### Calculated lattice parameter a and minimum direct gap of crystals with the cubic perovskite structure

The table below gives the lattice parameter a and minimum direct gap of 18 crystals with the cubic perovskite structure. All values were obtained from PBEsol calculations carried out in the unnamed plane-wave code.

```
crystal   a (Å)  minimum direct gap (eV)
CsCaF3   4.4934                     7.11
PbZrO3   4.1413                     2.36
CsGeI3   5.8313                     0.30
RbCaF3   4.4364                     6.65
CsMgF3   4.1797                     6.88
SrSnO3   4.0588                     2.21
CsSnF3   4.7150                     1.37
SnPbO3   4.0723                     2.51
CaSnO3   4.0193                     2.73
CsSnI3   6.1190                     0.15
CsSrF3   4.7369                     6.30
CsPbF3   4.8146                     2.62
CsCdF3   4.4615                     4.42
SrZrO3   4.1299                     3.57
ZnAgF3   3.9871                     2.20
BaZrS3   4.9769                     0.73
AlBiO3   3.7535                     1.91
BaZrO3   4.1807                     3.36
```

The lattice parameter a gives no useful indication of the minimum direct gap for the crystals listed here.